Below are 13 crystals that contain zinc with their Debye temperature and elastic constant C11, each calculated in LAMMPS 22 Jul 2025 using rigid-ion Morse.

| crystal | structure | elastic Debye temperature (K) | C11 (GPa) |
|---|---|---|---|
| MgSc4ZnO8 | F-43m | 625 | 242 |
| Zn4SiGeO8 | I-4 | 426 | 158 |
| Nd2TiZnO6 | P4/mmm | 509 | 288 |
| CaZnO2 | R-3m | 525 | 203 |
| SrZnO2 | P4/mmm | 429 | 160 |
| ZrZnO3 | R3c | 601 | 309 |
| ZnCoO2 | P3m1 | 378 | 191 |
| Mg3ZnO4 | R-3m | 754 | 314 |
| ZnSiO3 | R32 | 604 | 344 |
| Sr3ZnO4 | Pm-3m | 394 | 177 |
| ZrZnO3 | R-3 | 424 | 284 |
| Mg3ZnSi2O8 | R-3m | 783 | 323 |
| ZnSnO3 | R32 | 492 | 269 |

At the top in elastic constant C11 stands ZnSiO3 with 344 GPa, at the bottom Zn4SiGeO8 with 158 GPa. A higher Debye temperature mostly goes with a higher elastic constant C11.

Not every pair follows the rule. The Debye temperature of MgSc4ZnO8 is higher than that of Nd2TiZnO6, 625 K against 509 K, yet its elastic constant C11, 242 GPa, is lower than that of Nd2TiZnO6, 288 GPa. With almost equal Debye temperatures (429 K and 424 K), SrZnO2 and ZrZnO3 (R-3) still differ clearly in elastic constant C11: 160 GPa against 284 GPa.